**A table of bulk modulus, density and volume per atom for elemental crystals**

The table below lists the bulk modulus, density and volume per atom of 10 elemental crystals, all calculated with r2SCAN in the unnamed code.

```
crystal  structure  bulk modulus (GPa)  density (g/cm³)  volume per atom (Å³)
As           Pm-3m                  84              6.3                  19.8
Mg            R-3m                  39              1.8                  22.7
Hg        P6_3/mmc                  15             12.1                  27.5
Re            R-3m                 388             20.8                  14.8
Cu        P6_3/mmc                 162              9.2                  11.4
Rh        P6_3/mmc                 281             12.4                  13.8
Tl             bcc                  32             11.3                  30.0
Sb           Pm-3m                  60              6.9                  29.4
Ti          P6/mmm                 118              4.7                  17.1
Co           Fd-3m                 207              8.7                  11.3
```

One trend stands out: when the volume per atom is larger, the bulk modulus is in most cases lower. Looking closely, Re and Cu do not fit the pattern. The volume per atom is 14.8 Å³ for Re and 11.4 Å³ for Cu, while the bulk modulus is 388 GPa for Re and 162 GPa for Cu, so the bulk modulus of Re is higher.